Exercise: shear modulus, density and bulk modulus for a set of crystals of three elements

We calculated the shear modulus, density and bulk modulus for 10 crystals of three elements with PBE in GPAW 26.7.0. The results are given in the table.

| crystal | shear modulus (GPa) | density (g/cm³) | bulk modulus (GPa) |
|---|---|---|---|
| Rb2IBr (P4/mmm) | 6 | 3.8 | 12.36 |
| ZrNbC2 (P4/mmm) | 193 | 7.2 | 261.72 |
| GaAlSb2 (P-4m2) | 29 | 4.7 | 48.07 |
| GePb3Se4 (Pm-3m) | 29 | 7.4 | 49.16 |
| Zn2SO (P-4m2) | 35 | 4.7 | 92.80 |
| CsLiBr2 (P4/nmm) | 5 | 3.6 | 13.96 |
| Ba2SeS (P4/mmm) | 23 | 4.5 | 38.57 |
| AlRu2Mo (Heusler) | 85 | 9.4 | 242.70 |
| NbVC2 (P4/mmm) | 205 | 6.8 | 296.29 |
| SrHfO3 (cubic perovskite) | 98 | 7.3 | 162.68 |

As a rule, though not without exceptions, the crystals with the higher bulk modulus were also those with the higher shear modulus. Comparing CsLiBr2 with Rb2IBr gave a counterexample. The bulk modulus of CsLiBr2, 13.96 GPa, was higher than that of Rb2IBr, 12.36 GPa, whereas its shear modulus, 5 GPa, was lower than the 6 GPa found for Rb2IBr. Reading down the column, we found the highest bulk modulus for NbVC2 (296.29 GPa) and the lowest bulk modulus for Rb2IBr (12.36 GPa). Calculations with PBE usually overestimate volumes slightly, which leads to densities that are slightly too low.